Substitution energy and density of states near the Fermi level for a set of point defects in crystals that contain zinc

Calculated with PBE in the unnamed plane-wave code, the substitution energy and density of states near the Fermi level of 11 point defects in crystals that contain zinc are summarized in the following table.

| crystal | crystal structure | defect | substitution energy (eV) | DOS within 0.4 eV of the Fermi level (states/eV per atom) |
|---|---|---|---|---|
| CaZn2Sb2 | P-3m1 | In-doped, cell of 30 atoms | 0.7 | 0.135 |
| ZnSiCS | R3m | P-doped, cell of 28 atoms | −1.7 | 0.229 |
| Zn2CdSb2P4 | P-42m | Cu-doped, cell of 36 atoms | 0.6 | 0.245 |
| ZnSiAs2 | R3m | Sb-doped, cell of 28 atoms | 1.8 | 0.247 |
| BaZnCuAs2 | I-4m2 | Hf-doped, cell of 25 atoms | 1.6 | 0.303 |
| Zn3Ag3Sn2 | Pmm2 | Cd-doped, cell of 32 atoms | −0.3 | 0.313 |
| Zn2NiPd | Pmmm | Cd-doped, cell of 32 atoms | 1.5 | 0.344 |
| Zn2NiCu | Pmmm | Fe-doped, −2.4% biaxial strain in the (010) plane, cell of 32 atoms | 0.8 | 0.413 |
| Hf3ZnN | Cmcm | O-doped, cell of 30 atoms | −1.3 | 0.595 |
| MnZn | CsCl type | Cd-doped, cell of 32 atoms | 0.7 | 0.605 |
| Y2ZnPt | P4/mmm | Al-doped, cell of 32 atoms | −0.1 | 0.605 |

In the present data, substitution energy and density of states near the Fermi level vary largely independently of each other. Defect energies are reported for neutral defects, with atoms exchanged with the pure elements.